We use VASP with PBEsol to calculate the mean nearest-neighbour distance, Debye temperature and shear modulus of 13 crystals of space group Immm. The table shows the results.

```
crystal	mean nearest-neighbour distance (Å)	elastic Debye temperature (K)	shear modulus (GPa)
HfSn3O8	2.0686	502.6	91
Sc3Al2N5	2.1056	937.6	161
ScTi2N3	2.1193	932.7	189
K2TiO3	2.1477	520.5	51
AlIn2N3	2.1667	594.1	119
TiTa2C3	2.1866	662.8	228
Y2AlN3	2.2261	614.9	102
ScIn2N3	2.2718	550.1	105
Sc2TeS2	2.6083	329.3	32
Cs2PtS2	2.8111	183.9	18
Li9BiSb2	2.8167	321.1	26
Ca5Se4S	2.8948	353.3	36
Na9Sb2P	3.0276	253.0	13
```

As a rule, the table shows a lower Debye temperature for crystals whose mean nearest-neighbour distance is larger. TiTa2C3 does not follow this trend. Its mean nearest-neighbour distance is larger than that of HfSn3O8 (2.1866 Å against 2.0686 Å), but its Debye temperature is higher (662.8 K against 502.6 K). The largest mean nearest-neighbour distance we find is that of Na9Sb2P, 3.0276 Å, and the smallest mean nearest-neighbour distance is that of HfSn3O8, 2.0686 Å. The mean nearest-neighbour distance is almost the same for HfSn3O8 (2.0686 Å) and Sc3Al2N5 (2.1056 Å). Their Debye temperatures, 502.6 K and 937.6 K, are clearly different.